PBEsol calculations in GPAW gave the maximum gap near the Fermi level and defect formation energy listed here for 7 hydrogen interstitials.

| crystal | crystal structure | defect | max. gap near the Fermi level (eV) | defect formation energy (eV) |
|---|---|---|---|---|
| Na3Cr3GeO8 | P2/m | H interstitial, cell of 31 atoms | 0.8 | 1.448 |
| GaAlAs2 | Cm | H interstitial, cell of 33 atoms | 0.8 | 1.556 |
| GeSn3O8 | Cmmm | H interstitial, cell of 25 atoms | 1.1 | 0.543 |
| CdSb2O6 | P-31m | H interstitial, cell of 28 atoms | 1.4 | -0.013 |
| NaH | I4/mmm | H interstitial, +0.5% biaxial strain in the (001) plane, cell of 33 atoms | 2.1 | 1.829 |
| Ge2SiN4 | Cc | H interstitial, cell of 29 atoms | 2.4 | 1.886 |
| Al2O3 | R-3c | H interstitial, cell of 41 atoms | 2.6 | 3.396 |

In most pairs of crystals, the one with the larger maximum gap near the Fermi level also had the higher defect formation energy. The comparison of the H interstitial in CdSb2O6 with the H interstitial in GaAlAs2 ran the other way. With 1.4 eV against 0.8 eV, the H interstitial in CdSb2O6 had the larger maximum gap near the Fermi level, yet its defect formation energy of -0.013 eV was lower than the 1.556 eV of the H interstitial in GaAlAs2. The energies listed are for neutral defects, where atoms were exchanged with the pure elements.